For 7 crystals that contain tin, we calculated the volume per atom, density of states near the Fermi level and density. The calculations used PBEsol and were carried out in Quantum ESPRESSO. The mean atomic mass is not a computed result. It follows directly from each formula.

```
crystal          volume per atom (Å³)  mean atomic mass (u)  DOS within 0.2 eV of the Fermi level (states/eV per atom)  density (g/cm³)
ZrSnTe4 (P-4m2)                  30.6                120.06                                                       0.57            6.517
Pd3Sn2Sb2 (Cm)                   20.6                114.31                                                       0.36            9.224
TaSiSn (P3_212)                  17.3                109.25                                                       0.43           10.469
SiSn3 (P3m1)                     30.6                 96.05                                                       0.10            5.214
TiSn2 (I4/mcm)                   21.5                 95.10                                                       0.79            7.348
Sn5C3 (Pmm2)                     19.3                 78.70                                                       0.16            6.758
ZrSnS2 (R-3m)                    21.4                 68.51                                                       0.56            5.305
```

The volume per atom and the density mostly pull in opposite directions. A larger volume per atom usually comes with a lower density. ZrSnTe4 and ZrSnS2 break the pattern. The volume per atom of ZrSnTe4, 30.6 Å³, is larger than the 21.4 Å³ of ZrSnS2. Even so, its density is higher: 6.517 g/cm³ against 5.305 g/cm³. The atoms of ZrSnTe4 take up more volume than those of ZrSnS2. Even so, ZrSnTe4 has the higher density. Its mean atomic mass is 120.06 u, while that of ZrSnS2 is 68.51 u. Because density is mass per volume, the heavier atoms decide the outcome.